Calculations with EAM in LAMMPS give the volume per atom, shear modulus and minimum optical phonon frequency of 7 crystals that contain silver, collected in the table below.

| crystal | structure | volume per atom (Å³) | shear modulus (GPa) | min. optical phonon at Γ (cm⁻¹) |
|---|---|---|---|---|
| CoCu2Ag | P4/mmm | 13.39 | 38.07 | 87 |
| NiAg3 | Pmm2 | 15.92 | 35.65 | 77 |
| AgMo7 | C2/m | 15.97 | 107.88 | 128 |
| AgMo4 | Fmmm | 16.13 | 87.36 | 57 |
| AgW4 | Fmmm | 16.42 | 104.68 | 53 |
| Ag3Au5 | I4/mmm | 16.76 | 33.71 | 50 |
| Ag5Au3 | Pm | 16.97 | 32.50 | 55 |

Where the volume per atom is larger, the minimum optical phonon frequency is mostly lower. AgMo7 and CoCu2Ag go against this tendency. AgMo7 has the larger volume per atom (15.97 Å³ against 13.39 Å³), yet its minimum optical phonon frequency is higher than that of CoCu2Ag: 128 cm⁻¹ compared with 87 cm⁻¹. Although NiAg3 and AgMo7 share nearly the same volume per atom (15.92 Å³ and 15.97 Å³), they differ clearly in minimum optical phonon frequency, with 77 cm⁻¹ and 128 cm⁻¹. Ag5Au3 tops the list for volume per atom with 16.97 Å³, while CoCu2Ag comes last with 13.39 Å³.